### Transverse speed of sound, bulk modulus and static permittivity across a set of crystals that contain sulfur

The table below lists the transverse speed of sound, bulk modulus and static permittivity of 10 crystals that contain sulfur. All values were calculated with PBEsol in the unnamed code.

```
crystal      structure  transverse speed of sound (km/s)  bulk modulus (GPa)  static relative permittivity
AlGaS3             R-3                               3.3                  98                         19.51
Mg6Se5S          P-62m                               3.0                  66                         15.37
NaYSeS              Cm                               2.7                  44                         13.88
Mg8TeSeS6           Pm                               2.5                  52                          7.27
ScTlS2        P6_3/mmc                               2.3                  57                         27.82
Na2H6SeSO10         P1                               2.2                  25                          5.64
Mg2InAgS4        I-42m                               2.2                  60                          8.16
Li2In2SeS3          C2                               2.0                  38                          8.39
Li2H6SeSO10         P1                               1.9                  18                          6.18
GaIn3Te2S4          Cm                               1.6                  19                          9.36
```

Crystals with a higher bulk modulus mostly have a higher transverse speed of sound as well, although this is a tendency and not a strict rule. Mg2InAgS4 and NaYSeS go against this tendency. Mg2InAgS4 has the higher bulk modulus of the two (60 GPa against 44 GPa), but its transverse speed of sound (2.2 km/s) is lower than that of NaYSeS (2.7 km/s). AlGaS3 has the highest bulk modulus in the table (98 GPa), while the lowest bulk modulus belongs to Li2H6SeSO10 (18 GPa).